The change in volume per atom and distance to the site's neighbours of point defects in crystals that contain tin

What follows is a table of 13 point defects in crystals that contain tin together with their change in volume per atom and distance to the site's neighbours. The values are not measured but calculated, using MACE-MPA-0 as implemented in MACE.

```
crystal     crystal structure                      defect  change in volume (%)  mean distance to neighbours (Å)
SnPbTe2                  R-3m                      25% Tl                 0.326                            3.269
AuSn                NiAs type  Cd-doped, cell of 32 atoms                -0.349                            2.913
CuSn2Sb3                   Cc  In-doped, cell of 36 atoms                -0.157                            2.873
V6SnSb                   Pm-3  Ge-doped, cell of 32 atoms                -1.719                            2.684
Si3Sn2                   C2/m                    12.5% In                 0.171                            2.658
Si5Ge6Sn                 P3m1  Al-doped, cell of 48 atoms                 0.569                            2.483
SrSnP                  P4/nmm                    12.5% Sb                 0.262                            2.459
CaSc2SnO6                  R3  Zn-doped, cell of 40 atoms                 0.338                            2.328
MgZnSn4O10               Amm2                        5% N                 0.234                            2.117
HfZn2SnO6                  R3  Sb-doped, cell of 40 atoms                -0.572                            2.051
ZnSnO3                    R3c  Ge-doped, cell of 40 atoms                -1.804                            1.973
Mg6ZnSnO8                C2/m                    8.33% Al                 2.743                            1.954
CdSnO3                   C2/m  Ga-doped, cell of 30 atoms                -0.475                            1.907
```

In this table the distance to the site's neighbours does not follow the change in volume per atom in any evident manner. Of the crystals listed, Mg6ZnSnO8 with 8.33% Al has the largest change in volume per atom, 2.743 %, and Ge-doped ZnSnO3 the smallest, at -1.804 %.